Mean nearest-neighbour distance and density in crystals that contain copper

This table covers 20 crystals that contain copper. Its columns give the mean nearest-neighbour distance and density. The numbers come from PET-OMAD-S calculations run in UPET 0.3.1. Note the mean atomic mass in the table. It depends only on the formula and is not a calculation result.

```json
[
  {"crystal": "CuSn2", "structure": "I4/mmm", "mean nearest-neighbour distance (Å)": 2.8278, "density (g/cm³)": 7.98, "mean atomic mass (u)": 100.3},
  {"crystal": "Cu3Au2Sn", "structure": "C2", "mean nearest-neighbour distance (Å)": 2.6448, "density (g/cm³)": 12.95, "mean atomic mass (u)": 117.2},
  {"crystal": "Cu3Sn", "structure": "Fm-3m", "mean nearest-neighbour distance (Å)": 2.6211, "density (g/cm³)": 9.26, "mean atomic mass (u)": 77.3},
  {"crystal": "MgCu4Sn", "structure": "F-43m", "mean nearest-neighbour distance (Å)": 2.5985, "density (g/cm³)": 7.82, "mean atomic mass (u)": 66.2},
  {"crystal": "AlInCu", "structure": "half-Heusler", "mean nearest-neighbour distance (Å)": 2.5974, "density (g/cm³)": 6.32, "mean atomic mass (u)": 68.4},
  {"crystal": "LuCu5", "structure": "F-43m", "mean nearest-neighbour distance (Å)": 2.5632, "density (g/cm³)": 10.02, "mean atomic mass (u)": 82.1},
  {"crystal": "Cu2Pt", "structure": "CdI2 type", "mean nearest-neighbour distance (Å)": 2.5364, "density (g/cm³)": 13.90, "mean atomic mass (u)": 107.4},
  {"crystal": "AlCuGe", "structure": "half-Heusler", "mean nearest-neighbour distance (Å)": 2.5219, "density (g/cm³)": 5.49, "mean atomic mass (u)": 54.4},
  {"crystal": "NaCaYCu2S4", "structure": "P-42m", "mean nearest-neighbour distance (Å)": 2.5073, "density (g/cm³)": 3.28, "mean atomic mass (u)": 45.3},
  {"crystal": "Al3Cu4Ru3", "structure": "Pm", "mean nearest-neighbour distance (Å)": 2.4744, "density (g/cm³)": 8.37, "mean atomic mass (u)": 63.8},
  {"crystal": "Al4Cu", "structure": "Ccce", "mean nearest-neighbour distance (Å)": 2.4475, "density (g/cm³)": 3.43, "mean atomic mass (u)": 34.3},
  {"crystal": "Cu2ZnSnSe4", "structure": "I-4", "mean nearest-neighbour distance (Å)": 2.4172, "density (g/cm³)": 5.75, "mean atomic mass (u)": 78.4},
  {"crystal": "CuRh2Se4", "structure": "spinel", "mean nearest-neighbour distance (Å)": 2.3989, "density (g/cm³)": 7.30, "mean atomic mass (u)": 83.6},
  {"crystal": "ScCu2PS2", "structure": "I4/mmm", "mean nearest-neighbour distance (Å)": 2.3899, "density (g/cm³)": 4.17, "mean atomic mass (u)": 44.5},
  {"crystal": "Ba2Cu3Cl2O4", "structure": "I4/mmm", "mean nearest-neighbour distance (Å)": 2.2891, "density (g/cm³)": 4.74, "mean atomic mass (u)": 54.6},
  {"crystal": "La2CuO4", "structure": "I4/mmm", "mean nearest-neighbour distance (Å)": 2.2170, "density (g/cm³)": 6.77, "mean atomic mass (u)": 57.9},
  {"crystal": "Cu2BrN", "structure": "P-4m2", "mean nearest-neighbour distance (Å)": 2.0584, "density (g/cm³)": 5.83, "mean atomic mass (u)": 55.3},
  {"crystal": "NaCuO", "structure": "I4/mmm", "mean nearest-neighbour distance (Å)": 2.0017, "density (g/cm³)": 3.79, "mean atomic mass (u)": 34.2},
  {"crystal": "Sc2CuSiN4", "structure": "P-6m2", "mean nearest-neighbour distance (Å)": 1.9421, "density (g/cm³)": 4.32, "mean atomic mass (u)": 29.7},
  {"crystal": "GaCuO2", "structure": "Pna2_1", "mean nearest-neighbour distance (Å)": 1.8735, "density (g/cm³)": 5.86, "mean atomic mass (u)": 41.3}
]
```

Which crystal has the largest mean nearest-neighbour distance? The answer is CuSn2, with 2.8278 Å. The smallest mean nearest-neighbour distance is found for GaCuO2, with 1.8735 Å. There is a tendency in the table. Crystals with a larger mean nearest-neighbour distance generally show a higher mean atomic mass. It holds for most crystals, but not necessarily for all. Take Al4Cu and Cu2BrN as a counterexample. Their mean nearest-neighbour distance values are 2.4475 Å and 2.0584 Å. Their mean atomic mass values are 34.3 u and 55.3 u. So Al4Cu has the larger mean nearest-neighbour distance, but its mean atomic mass is lower. Here is one more case that does not follow the tendency. It concerns MgCu4Sn and CuRh2Se4. MgCu4Sn has a larger mean nearest-neighbour distance than CuRh2Se4 (2.5985 Å and 2.3989 Å). But MgCu4Sn has a lower mean atomic mass (66.2 u and 83.6 u). A similar mean nearest-neighbour distance does not mean a similar mean atomic mass. Cu3Au2Sn has 2.6448 Å and Cu3Sn has 2.6211 Å. Yet their mean atomic mass values are 117.2 u and 77.3 u.